Using VASP 6.6.1 with revPBE, we computed the band gaps of 9 crystals that contain lanthanum. The table gives the values. All calculations started from structures that had been relaxed with PBE. We did not compute the mean atomic mass. It was obtained from the chemical formula.

| crystal | structure | band gap (eV) | mean atomic mass (u) |
|---|---|---|---|
| LaScTe | P4/nmm | 0.0 | 103.8 |
| Sr2LaTaAs4 | C2/m | 0.0 | 99.3 |
| LaHf2CuO6 | P4/mmm | 0.9 | 65.5 |
| LaTaSn2O6 | C2/m | 1.7 | 65.3 |
| La3YO6 | P3m1 | 3.9 | 60.2 |
| LaCuMo2O6 | P4/mmm | 0.0 | 49.0 |
| NaLaTi4Pb2O12 | P-42m | 1.8 | 48.0 |
| Ba2NaLaTi4O12 | P4/mmm | 1.8 | 41.0 |
| NaCa2LaTi4O12 | P-42m | 1.9 | 31.3 |

There was a general trend in the table for the band gap to be smaller when the mean atomic mass was higher. An exception to this was found in La3YO6 compared with Ba2NaLaTi4O12: 60.2 u against 41.0 u for the mean atomic mass, which is higher for La3YO6, but 3.9 eV against 1.8 eV for the band gap, which is larger for La3YO6. Another case that did not fit was LaHf2CuO6 compared with LaCuMo2O6. With 65.5 u, LaHf2CuO6 had the higher mean atomic mass of the two (LaCuMo2O6: 49.0 u). Its band gap, however, was larger, with 0.9 eV for LaHf2CuO6 and 0.0 eV for LaCuMo2O6.